The table below gives the lattice parameter a and density of 10 crystals with the rutile structure, which I calculated with PBEsol in GPAW.

| crystal | a (Å) | density (g/cm³) |
|---|---|---|
| PtF2 | 4.7162 | 9.34 |
| WS2 | 5.8377 | 7.63 |
| RuO2 | 4.4608 | 7.19 |
| MoO2 | 4.6177 | 6.31 |
| GeO2 | 4.4351 | 6.11 |
| SnSe2 | 6.4230 | 5.60 |
| CoF2 | 4.6521 | 4.70 |
| NbS2 | 5.9979 | 4.41 |
| TiO2 | 4.5984 | 4.26 |
| MgH2 | 4.4668 | 1.46 |

For these crystals, density and lattice parameter a appear unrelated. Among the 4 entries that contain oxygen, the lattice parameter a averages 4.5280 Å. The remaining crystals average 5.3490 Å.